Collected here are the gap between filled and empty levels and maximum atomic spin moment of 7 point defects in crystals that contain germanium, as obtained from PBEsol calculations in GPAW 26.7.0.

| crystal | crystal structure | defect | gap between filled and empty levels (eV) | max. spin moment of an atom (μB) |
|---|---|---|---|---|
| CrGeTe3 | – | 16.7% Al, sheet | 0.39 | 2.802 |
| CaGe2O5 | Pbam | P-doped, cell of 32 atoms | 0.37 | 0.290 |
| Sr2GeS4 | P2_1/m | Lu-doped, cell of 28 atoms | 0.10 | 0.130 |
| Ge2SiN4 | I-42d | 25% In | 0.00 | 0.076 |
| Si2Ge | C2/m | Ge vacancy, cell of 35 atoms | 0.00 | 0.007 |
| GeO2 | rutile | 12.5% Fe | 0.44 | 1.599 |
| Mg2GeSnO6 | R3 | Sn vacancy, cell of 39 atoms | 0.00 | 0.363 |

On the whole, a larger maximum atomic spin moment goes with a larger gap between filled and empty levels in this table. Against this trend, the Sn vacancy in Mg2GeSnO6 has a larger maximum atomic spin moment than Lu-doped Sr2GeS4 (0.363 μB and 0.130 μB), but a gap between filled and empty levels that is smaller, 0.00 eV as opposed to 0.10 eV.